Table of surface energy and mean nearest-neighbour distance: films that contain molybdenum

Below are 9 films that contain molybdenum. Their surface energy and mean nearest-neighbour distance come from PET-MAD-S 1.6 calculations run in UPET.

| crystal | crystal structure | film | surface energy (J/m²) | mean nearest-neighbour distance (Å) |
|---|---|---|---|---|
| CaMoO4(001) | I4_1/a | 8.5 Å | 0.5 | 1.87 |
| WMo2Si6(001) | C222 | 19.7 Å | 1.8 | 2.53 |
| TiMoSi2(100) | Pmn2_1 | 7.9 Å | 1.9 | 2.43 |
| Mo2Si3Ge(010) | Amm2 | 4.6 Å | 2.0 | 2.50 |
| Nb2MoN3(100) | Cmcm | 8.8 Å | 2.3 | 2.13 |
| TiMoN2(11-20) | P-6m2 | 4.3 Å | 2.4 | 1.96 |
| WMo3(010) | Cmmm | 4.5 Å | 3.0 | 2.57 |
| Ta2WMo2(100) | C2/m | 13.1 Å | 3.0 | 2.66 |
| WMo(110) | CsCl type | 13.3 Å | 3.2 | 2.68 |

As a tendency, the crystals with the larger mean nearest-neighbour distances are also those with the higher surface energies, with some exceptions. Compare WMo2Si6(001) and TiMoN2(11-20): the mean nearest-neighbour distance is 2.53 Å for WMo2Si6(001) and 1.96 Å for TiMoN2(11-20), while the surface energy is 1.8 J/m² and 2.4 J/m². So here the larger mean nearest-neighbour distance goes with the lower surface energy. Of the crystals in the table, WMo(110) has the highest surface energy, 3.2 J/m², and CaMoO4(001) the lowest, 0.5 J/m².